### On the lattice parameter b and formation energy of crystals of space group Ccce

Calculations with PBEsol in GPAW 26.7.0 gave the lattice parameter b and formation energy listed here for 6 crystals of space group Ccce.

| crystal | b (Å) | formation energy (eV/atom) |
|---|---|---|
| CuSn4 | 11.796 | -0.02 |
| PtSi4 | 9.790 | -0.24 |
| PtGe4 | 10.165 | -0.19 |
| PtSn4 | 11.407 | -0.33 |
| PtPb4 | 12.089 | -0.13 |
| In4Cu | 11.893 | 0.00 |

The lattice parameter b ranged from 9.790 Å for PtSi4 to 12.089 Å for PtPb4. Crystals with a larger lattice parameter b mostly had a higher formation energy as well. A counterexample was PtSn4 compared with PtSi4. Its lattice parameter b of 11.407 Å exceeded the 9.790 Å of PtSi4, but its formation energy of -0.33 eV/atom was lower than the -0.24 eV/atom of PtSi4. The series PtSi4 9.790 Å, PtGe4 10.165 Å, PtSn4 11.407 Å, PtPb4 12.089 Å differed in one element only, taken down a group, and the lattice parameter b rose throughout.